Listed below are change in volume per atom and density of states near the Fermi level for 15 point defects in crystals that contain iridium. None of the values is measured, since all come from PBE calculations in the unnamed code.

```
crystal      crystal structure                                                              defect  change in volume (%)  DOS within 0.4 eV of the Fermi level (states/eV per atom)
Al2CuIr                   Cmme                                          Pb-doped, cell of 32 atoms                 2.980                                                        0.2
Pt3IrSi4                    Pm                                          Mn-doped, cell of 32 atoms                -0.890                                                        0.2
IrWO5                     Amm2                                          Mo-doped, cell of 28 atoms                -0.087                                                        0.3
Ni5Pd2IrSi8                 Pm                                                              10% Li                 0.637                                                        0.3
LaIrGe3                   I4mm                                                            6.67% Ga                -0.017                                                        0.3
Al3Ir                 P6_3/mmc                                          Mo-doped, cell of 48 atoms                 0.521                                                        0.3
CaIrSi3                   I4mm                                          In-doped, cell of 25 atoms                 2.844                                                        0.3
Al2Ir                   P4/mmm                                          Ag-doped, cell of 24 atoms                 1.634                                                        0.4
Al4CuIr                   R-3m                                          Fe-doped, cell of 24 atoms                -1.289                                                        0.4
IrWO4                   I4_1md                                                            12.5% Sb                 1.707                                                        0.5
TiIr2RuO8                 Pmmm                                           N-doped, cell of 24 atoms                 0.136                                                        0.5
IrRu3O8                    R-3                                           F-doped, cell of 24 atoms                 1.030                                                        0.5
AlIr                      P3m1  Cd-doped, −3% biaxial strain in the (0001) plane, cell of 32 atoms                 1.114                                                        0.6
FeNi4Ir2Ge                Pmmm                   12.5% Cu, −0.5% biaxial strain in the (100) plane                 0.343                                                        0.9
CoIrRu2                   P3m1                                                            16.7% Au                 2.606                                                        1.1
```

Knowing the density of states near the Fermi level of a crystal in this table says little about its change in volume per atom. The change in volume per atom ranges from -1.289 % for Fe-doped Al4CuIr to 2.980 % for Pb-doped Al2CuIr.